Listed below are 6 sheets that contain hydrogen together with their layer spacing and band gap. Each value comes from a calculation with PBE+D3(BJ) in the unnamed code.

| crystal | form | layer spacing (Å) | band gap (eV) |
|---|---|---|---|
| MgAl2H8 | 3 layers | 5.722 | 4.511 |
| AlHO2 | 4 layers | 5.973 | 4.499 |
| LiHO | 3 layers | 4.149 | 3.896 |
| MgZnH4O4 | 3 layers | 4.594 | 2.580 |
| ZnH2O2 | 4 layers | 4.552 | 2.349 |
| CuHClF | 2 layers | 5.866 | 0.000 |

No consistent pattern links the layer spacing to the band gap here.